# Calculated band gap and volume per atom of crystals of space group P-1

Unnamed-code calculations with PBEsol gave the band gap and volume per atom of the 16 crystals of space group P-1 tabulated below.

<table>
<tr><th>crystal</th><th>band gap (eV)</th><th>volume per atom (Å³)</th></tr>
<tr><td>AlGa3As2P2</td><td>0.38</td><td>21.725</td></tr>
<tr><td>FeRh2Te4</td><td>0.00</td><td>20.572</td></tr>
<tr><td>NbAlO4</td><td>2.73</td><td>12.066</td></tr>
<tr><td>Cr2WMoSi8</td><td>0.00</td><td>12.521</td></tr>
<tr><td>LiZrC4</td><td>0.00</td><td>11.572</td></tr>
<tr><td>Hf2TiVO8</td><td>0.00</td><td>11.204</td></tr>
<tr><td>TaVS5</td><td>0.00</td><td>18.283</td></tr>
<tr><td>MgSi</td><td>0.00</td><td>18.596</td></tr>
<tr><td>ZrHfPb4</td><td>0.00</td><td>24.540</td></tr>
<tr><td>RuP3</td><td>0.99</td><td>15.003</td></tr>
<tr><td>RuSb4</td><td>0.00</td><td>25.153</td></tr>
<tr><td>TiVMo2O8</td><td>0.00</td><td>10.465</td></tr>
<tr><td>Na4Ag5P3</td><td>0.38</td><td>31.712</td></tr>
<tr><td>RuP4</td><td>1.06</td><td>15.318</td></tr>
<tr><td>Al2SiO5</td><td>5.55</td><td>9.241</td></tr>
<tr><td>RbAuIBr2</td><td>0.21</td><td>34.749</td></tr>
</table>

In this table, the band gap does not follow the volume per atom in any clear way. The volume per atom ranges from 9.241 Å³ for Al2SiO5 to 34.749 Å³ for RbAuIBr2. The 4 crystals that contain oxygen have a mean volume per atom of 10.744 Å³, the others one of 20.812 Å³.